# Computed minimum direct gaps of crystals that contain oxygen

Here 13 crystals that contain oxygen are listed with minimum direct gaps. These values were calculated in FLEUR with LDA. These calculations start from structures relaxed with PBEsol. The mean atomic mass is not a calculated result. It follows from the formula.

| crystal | structure | minimum direct gap (eV) | mean atomic mass (u) |
|---|---|---|---|
| ScHf2TaO8 | I-4 | 3.9 | 59.24 |
| La2O3 | P-3m1 | 3.8 | 65.16 |
| SrZr2PbO6 | Amm2 | 3.7 | 57.33 |
| LaGaO3 | Imma | 3.6 | 51.33 |
| BaHf2PbO6 | P4/mmm | 3.5 | 79.75 |
| ZrHf2O6 | Immm | 3.4 | 60.47 |
| La2MgTiO6 | P2_1/c | 3.2 | 44.60 |
| Ga2O3 | Ia-3 | 2.5 | 37.49 |
| CdTiO3 | R3c | 2.5 | 41.65 |
| ZrTiO4 | P-4m2 | 2.4 | 33.85 |
| SrCaTi2O6 | I-42m | 2.2 | 31.94 |
| AlIn3O6 | R3 | 1.8 | 46.74 |
| GeSn3O8 | C2/m | 0.8 | 46.40 |

Of the crystals in the table, ScHf2TaO8 has the largest minimum direct gap, at 3.9 eV. The smallest minimum direct gap belongs to GeSn3O8, at 0.8 eV. A larger minimum direct gap mostly goes with a higher mean atomic mass. This is a tendency, not a strict rule. Compare Ga2O3 with AlIn3O6. The minimum direct gap of Ga2O3 is larger: 2.5 eV against 1.8 eV. The mean atomic mass of Ga2O3 is lower: 37.49 u against 46.74 u. ScHf2TaO8 and BaHf2PbO6 likewise run against the tendency. The minimum direct gap of ScHf2TaO8, 3.9 eV, is larger than that of BaHf2PbO6, 3.5 eV. The mean atomic mass of ScHf2TaO8, 59.24 u, is still lower than that of BaHf2PbO6, 79.75 u. Split the table by whether the crystals contain hafnium. The 3 that do have a mean minimum direct gap of 3.6 eV. The others have a mean of 2.6 eV.